**Calculated maximum zone-centre phonon frequency without LO shift, Poisson's ratio and bulk modulus of crystals that contain lutetium**

What follows is a table of 16 crystals that contain lutetium with their maximum zone-centre phonon frequency without LO shift, Poisson's ratio and bulk modulus, each value calculated with PBE in the unnamed plane-wave code.

```
crystal        structure  max. phonon at Γ, no LO shift (cm⁻¹)  Poisson's ratio  bulk modulus (GPa)
LuGaIn2O6          P-6m2                                650.88           0.3408                 148
GdLuIn2          Heusler                                113.84           0.3307                  54
LuScPt2Bi2           R3m                                207.03           0.3131                  95
LuPtBi      half-Heusler                                120.37           0.3090                  92
LuAlGa2O6             R3                                657.23           0.3048                 172
Lu3ScS4            Pm-3m                                297.16           0.3037                 101
LuYSe2F2            R-3m                                414.15           0.3037                  68
LuNbSiGeO8         I-4m2                                994.65           0.3015                 191
LuSc2AlO6             R3                                632.04           0.3004                 177
Lu2ScAlO6          P-6m2                                785.20           0.2997                 166
LuAl2GaO6             R3                                671.80           0.2983                 183
Lu2Ga8Cu          P4/mmm                                211.11           0.2924                  70
LuYAl2O6           P-3m1                                818.03           0.2885                 176
LuYAl2O6            Imm2                                732.37           0.2805                 186
Lu2AlGaO6             R3                                659.54           0.2731                 144
Lu2Si3N4O3       P-42_1m                               1044.19           0.2589                 157
```

- The bulk modulus and the maximum zone-centre phonon frequency without LO shift broadly go together here, so that a higher bulk modulus usually comes with a higher maximum zone-centre phonon frequency without LO shift.
- An example that does not follow the pattern is LuAl2GaO6, whose bulk modulus of 183 GPa exceeds the 157 GPa of Lu2Si3N4O3, while the maximum zone-centre phonon frequency without LO shift of LuAl2GaO6 (671.80 cm⁻¹) is lower than that of Lu2Si3N4O3 (1044.19 cm⁻¹).
- If you separate out the 10 crystals that contain oxygen, their mean maximum zone-centre phonon frequency without LO shift is 764.59 cm⁻¹, against 227.28 cm⁻¹ for the remaining ones.
- Of all the crystals in the table, Lu2Si3N4O3 has the highest maximum zone-centre phonon frequency without LO shift, at 1044.19 cm⁻¹, while GdLuIn2 has the lowest, at 113.84 cm⁻¹.